In the table below are the density, mean nearest-neighbour distance and lattice parameter c of 10 crystals of space group Pmm2 that contain sulfur. These values were not taken from elsewhere but calculated by us with LDA in SIESTA 5.4.2. We list the mean atomic mass only for reference, since it follows from the chemical formula and not from the calculations.

```
crystal      mean atomic mass (u)  density (g/cm³)  mean nearest-neighbour distance (Å)  c (Å)
Sn4TeSe2S                      99            6.128                                2.911  8.472
TaW2SnS8                       77            6.954                                2.437  5.716
W3MoS8                         75            7.375                                2.392  5.423
Mg3CdTe2SeS                    69            4.026                                2.583  6.031
WMoSn2S8                       64            5.599                                2.416  6.634
VW2MoS8                        64            6.422                                2.366  5.424
LiZr2BiS6                      59            3.933                                2.438  6.178
V2WMoS8                        53            5.398                                2.342  5.418
NbMo3S8                        53            5.134                                2.397  5.493
MgZn3S4                        44            3.658                                2.327  5.409
```

On the whole, crystals with a larger mean nearest-neighbour distance also tend to have a larger lattice parameter c, although the trend is not without exceptions. This tendency does not hold everywhere. Mg3CdTe2SeS has a larger mean nearest-neighbour distance than WMoSn2S8 (2.583 Å against 2.416 Å), yet its lattice parameter c of 6.031 Å is smaller than the 6.634 Å of WMoSn2S8. The mean lattice parameter c of the 3 crystals that contain tin is 6.941 Å. The crystals that remain have a mean lattice parameter c of 5.625 Å. With LDA, the calculated volumes are generally a little below the measured values, so the densities are somewhat overestimated.